## Listing of surface energy, mean nearest-neighbour distance and work function for films that contain lutetium

We calculate surface energy, mean nearest-neighbour distance and work function for 7 films that contain lutetium with PBE, using the unnamed code, and list them below.

```
crystal            crystal structure   film  surface energy (J/m²)  mean nearest-neighbour distance (Å)  work function (eV)
LuRuB4(010)                     Pbam  5.7 Å                   2.93                                 1.92                 4.4
LuNi2B2C(100)                 I4/mmm  5.2 Å                   2.27                                 1.83                 4.2
LuRu2Si2(100)                 I4/mmm  8.3 Å                   2.20                                 2.50                 4.5
LuMnCoSi2(100)                 I-4m2  5.8 Å                   2.06                                 2.41                 4.2
LuNi2Ge2(100)                 I4/mmm  4.0 Å                   1.29                                 2.39                 4.5
LuZrAu4(100)                    C2/m  4.4 Å                   1.16                                 2.92                 4.7
LuScPt2Bi2(11-20)                R3m  7.0 Å                   1.00                                 2.78                 3.9
```

At the top in surface energy stands LuRuB4(010) with 2.93 J/m², at the bottom LuScPt2Bi2(11-20) with 1.00 J/m². Sorting by surface energy roughly reverses the order by mean nearest-neighbour distance: the higher the surface energy, the smaller the mean nearest-neighbour distance, on the whole. Exceptions exist, among them LuRu2Si2(100) and LuNi2Ge2(100). The surface energy of LuRu2Si2(100) is higher (2.20 J/m² versus 1.29 J/m²), while its mean nearest-neighbour distance is larger (2.50 Å versus 2.39 Å).